Volume per atom and density of states near the Fermi level for a set of crystals that contain niobium

For 9 crystals that contain niobium I calculated the volume per atom and density of states near the Fermi level with optB88-vdW, running the calculations in CP2K 2026.2. The table lists the results. The mean atomic mass follows from the chemical formula alone, so it is not a computed result.

| crystal | volume per atom (Å³) | DOS within 0.2 eV of the Fermi level (states/eV per atom) | mean atomic mass (u) |
|---|---|---|---|
| NbAs (WC type) | 18.1 | 0.2 | 84 |
| TaNbAs2 (Pmm2) | 18.0 | 0.2 | 106 |
| NbGe2 (P6_222) | 17.0 | 0.4 | 79 |
| Nb4W5 (P-3m1) | 16.9 | 0.5 | 143 |
| TaNbP2 (Pmm2) | 16.2 | 0.2 | 84 |
| NbSiC2 (P-4m2) | 12.6 | 0.7 | 36 |
| NbN (WC type) | 11.1 | 0.1 | 53 |
| TaNbN2 (Pmm2) | 11.0 | 0.1 | 75 |
| Ti2TaNbC4 (P4/mmm) | 10.7 | 0.3 | 52 |

On the whole, a larger volume per atom goes with a higher mean atomic mass in this table. This does not hold for NbAs and Nb4W5: NbAs has the larger volume per atom of the two, 18.1 Å³ against 16.9 Å³, and still the lower mean atomic mass, 84 u against 143 u. NbSiC2 is a further exception when compared with TaNbN2. Its volume per atom of 12.6 Å³ is larger than the 11.0 Å³ of TaNbN2, and still its mean atomic mass of 36 u is lower than the 75 u of TaNbN2. NbGe2 and Nb4W5 have nearly the same volume per atom (17.0 Å³ and 16.9 Å³), but clearly different mean atomic mass: 79 u against 143 u. Of all the crystals here, NbAs has the largest volume per atom (18.1 Å³) and Ti2TaNbC4 the smallest volume per atom (10.7 Å³).